# Calculated mean nearest-neighbour distance and surface energy of films with (100) faces

The table lists the mean nearest-neighbour distance and surface energy of 17 films with (100) faces, calculated with PBEsol in GPAW 26.7.0.

```
crystal          crystal structure    film  mean nearest-neighbour distance (Å)  surface energy (J/m²)
NbW(100)                      Cmmm   6.4 Å                                 2.64                   3.78
W2Mo5(100)                    C2/m   9.4 Å                                 2.56                   3.69
CoB(100)                      Pnma   7.6 Å                                 1.92                   3.53
NiW2(100)                   I4/mmm   8.0 Å                                 2.55                   3.04
TiSi2(100)                    Fddd   7.1 Å                                 2.46                   2.35
MoSiGe(100)                   Pnma   9.3 Å                                 2.52                   2.29
MoGe2(100)                    Pnma   6.3 Å                                 2.57                   2.00
Si3GeC2(100)                  Imm2   4.8 Å                                 1.95                   1.82
NiCu5(100)                    C2/m   8.2 Å                                 2.48                   1.71
Al4CuRh(100)                  I422   9.0 Å                                 2.48                   1.69
Al6Ga(100)                    C2/m   9.4 Å                                 2.79                   1.03
AlIn4As3P2(100)                 C2   9.4 Å                                 2.52                   0.84
SrPd2As2(100)               I4/mmm   4.4 Å                                 2.55                   0.81
BaCdAsF(100)                P4/nmm   6.6 Å                                 2.59                   0.70
ZnP2(100)                   Pna2_1  13.8 Å                                 2.23                   0.62
GeO2(100)                 P4_12_12   9.9 Å                                 1.77                   0.46
Al3InAs4(100)               I4/mmm  10.7 Å                                 2.59                   0.41
```

No systematic dependence of the mean nearest-neighbour distance on the surface energy is apparent. In the table, GeO2(100) has the smallest mean nearest-neighbour distance, 1.77 Å, and Al6Ga(100) the largest, 2.79 Å.